**Calculated band gap, Young's modulus and bulk modulus for a set of crystals that contain phosphorus**

The band gap, Young's modulus and bulk modulus of 6 crystals that contain phosphorus were determined by PBEsol calculations in Quantum ESPRESSO 7.5 and are presented below.

```
crystal    structure  band gap (eV)  Young's modulus (GPa)  bulk modulus (GPa)
Al2GaP2N        P3m1           0.00                    131              103.53
MoP2            C2/m           0.00                    313              196.09
Al3BAs2P2       P3m1           0.59                    121               87.46
Li3P        P6_3/mmc           0.60                     83               40.90
Ga3BP4         P-43m           1.12                    160               99.92
Al7As6P          R3m           1.28                    103               74.24
```

The data indicate an inverse tendency: where the band gap is larger, the bulk modulus is mostly lower. This tendency is not without exceptions. Although Ga3BP4 has the larger band gap (1.12 eV against 0.59 eV for Al3BAs2P2), its bulk modulus of 99.92 GPa is higher than that of Al3BAs2P2, 87.46 GPa. Band gaps calculated with PBEsol are usually smaller than the measured values.